# Gap between filled and empty levels, maximum atomic spin moment, change in volume per atom and distance to the site's neighbours of point defects in crystals that contain fluorine

The table lists the gap between filled and empty levels, maximum atomic spin moment, change in volume per atom and distance to the site's neighbours of 10 point defects in crystals that contain fluorine, as calculated with PBEsol in GPAW.

| crystal | crystal structure | defect | gap between filled and empty levels (eV) | max. spin moment of an atom (μB) | change in volume (%) | mean distance to neighbours (Å) |
|---|---|---|---|---|---|---|
| CaPbF4 | P2_1/m | 12.5% O | 0.00 | 0.291 | -2.4 | 2.30 |
| NaF | rock salt | Co-doped, cell of 32 atoms | 0.00 | 1.887 | -1.1 | 2.25 |
| ScHF2 | P4/mmm | 6.25% O | 0.11 | 0.228 | -1.1 | 1.93 |
| Cs2SiF6 | Fm-3m | B-doped, cell of 36 atoms | 0.00 | 0.127 | -1.1 | 1.61 |
| PbF2 | Pnma | In-doped, cell of 24 atoms | 0.34 | 0.302 | -1.0 | 2.42 |
| CaF2 | fluorite | Rh-doped, cell of 24 atoms | 1.44 | 2.446 | -0.8 | 2.33 |
| KMnF3 | cubic perovskite | Cs-doped, cell of 40 atoms | 2.27 | 4.369 | 1.0 | 3.04 |
| AlF3 | Cmcm | Ge-doped, cell of 24 atoms | 0.22 | 0.329 | 3.0 | 1.97 |
| CsMgF3 | cubic perovskite | 12.5% In | 0.27 | 0.330 | 3.9 | 2.29 |
| GaF3 | R-3c | 16.7% S | 0.67 | 0.483 | 14.9 | 2.31 |

Where the gap between filled and empty levels is larger, the distance to the site's neighbours is, as a rule, larger too. Against this trend, the distance to the site's neighbours of Ge-doped AlF3 (1.97 Å) is smaller than that of CaPbF4 with 12.5% O (2.30 Å), even though the gap between filled and empty levels of Ge-doped AlF3 (0.22 eV) is larger than that of CaPbF4 with 12.5% O (0.00 eV). The tendency is likewise not followed by ScHF2 with 6.25% O and Co-doped NaF. The larger gap between filled and empty levels is found for ScHF2 with 6.25% O (0.11 eV, compared with 0.00 eV for Co-doped NaF), while the distance to the site's neighbours of ScHF2 with 6.25% O, 1.93 Å, is smaller than that of Co-doped NaF, 2.25 Å.